# Computed elastic constant C12 and mean nearest-neighbour distance for crystals that contain niobium

For 9 crystals that contain niobium, the elastic constant C12 and mean nearest-neighbour distance were computed with PET-OMat-S in UPET, and the results appear in the table.

| crystal | structure | C12 (GPa) | mean nearest-neighbour distance (Å) |
|---|---|---|---|
| Zr2Hf2NbN5 | R-3m | 152.78 | 2.25 |
| Zr2HfNbO8 | P-4m2 | 207.05 | 2.07 |
| Nb5WMo4 | P4/mmm | 153.43 | 2.80 |
| NbWB4 | P-6m2 | 120.59 | 1.95 |
| Nb4WCN4 | P3m1 | 181.51 | 2.21 |
| NbCo6W | P4/mmm | 168.90 | 2.53 |
| TaNb2C3 | P-3m1 | 171.66 | 2.23 |
| Nb4C3N | Pm-3m | 136.64 | 2.25 |
| Zr2Nb3N5 | P-6m2 | 145.77 | 2.26 |

In this table, the elastic constant C12 and the mean nearest-neighbour distance showed no clear relation to each other. No crystal in the table exceeded the mean nearest-neighbour distance of Nb5WMo4, which came to 2.80 Å, and none fell below the 1.95 Å of NbWB4.